Here we look at 11 single layers. For each one, the band gap and mean nearest-neighbour distance were computed with PBE, using CP2K, and the results are collected in the table.

| crystal | band gap (eV) | mean nearest-neighbour distance (Å) |
|---|---|---|
| Mo2TeS3 | 1.28 | 2.4756 |
| GeSnSb4Se8 | 0.39 | 2.8426 |
| MgSc2Se4 | 1.50 | 2.5665 |
| Sb2O3 | 3.37 | 2.0239 |
| Sn4Te4Se3S | 0.00 | 2.8182 |
| ScBiTe2Se | 1.13 | 2.9407 |
| Ta2SiS2 | 0.00 | 2.5125 |
| Nb2TeSe2S | 0.00 | 2.5811 |
| NbMo3Se2S6 | 0.00 | 2.4522 |
| W2MoTeSe3S2 | 1.47 | 2.5069 |
| Ge3SeS5 | 0.28 | 2.4499 |

It is worth checking whether band gap and mean nearest-neighbour distance are related. In this table they show no clear connection.